## Calculated maximum atomic spin moments of crystals of space group P3m1

For 10 crystals of space group P3m1, the maximum atomic spin moments were calculated with HSE06 in VASP 6.6.1. The results are given in the following table. The crystal structures used here had previously been relaxed with rev-vdW-DF2. The mean atomic mass is included for reference. It is determined by the formula, not by the calculations.

| crystal | mean atomic mass (u) | max. spin moment of an atom (μB) |
|---|---|---|
| VW3SeS7 | 75.5 | 1.14 |
| Re4Te6SeS | 135.1 | 1.17 |
| VMo3SeS7 | 53.5 | 1.17 |
| VW3Se3S5 | 83.3 | 1.19 |
| ZrVSnS6 | 50.4 | 1.19 |
| VSn3SeS7 | 59.2 | 1.24 |
| VW3Te4Se4 | 119.1 | 1.34 |
| VGe2SbTe5 | 106.2 | 2.09 |
| CrPCl | 39.5 | 2.91 |
| Ti2CrSe4S2 | 58.6 | 3.06 |

The maximum atomic spin moment and the mean atomic mass of these crystals do not appear to be related in any clear way.